# Table of volume per atom and density of states near the Fermi level for crystals that contain carbon

Each row is one of 11 crystals that contain carbon. The columns hold volume per atom and density of states near the Fermi level. The values come from SCAN calculations run in VASP.

```
crystal          volume per atom (Å³)  DOS within 0.2 eV of the Fermi level (states/eV per atom)
MoC (WC type)                   10.32                                                       0.20
Hf4CN3 (Pm-3m)                  11.57                                                       0.26
ScC2 (P6/mmm)                    8.42                                                       0.33
Ti2AlC (R3m)                    13.83                                                       0.33
NbW2MoC4 (Pmm2)                 10.60                                                       0.34
W4MoAs4C (P3m1)                 14.60                                                       0.38
TiWC2 (P-4m2)                   12.83                                                       0.39
Ti4VCN4 (R3m)                    9.40                                                       0.44
CrCS (Pmn2_1)                   11.23                                                       0.63
MoSiC2 (P-4m2)                  11.70                                                       0.68
TiCrC (R3m)                     11.24                                                       0.78
```

The volume per atom ranges from 8.42 Å³ for ScC2 to 14.60 Å³ for W4MoAs4C. The densities of states near the Fermi level and the volumes per atom in this table are not clearly related. The 3 crystals that contain tungsten have a mean volume per atom of 12.68 Å³. The others have a mean of 10.96 Å³. The data do not establish that all of these crystals can be made. A number of them have only been calculated.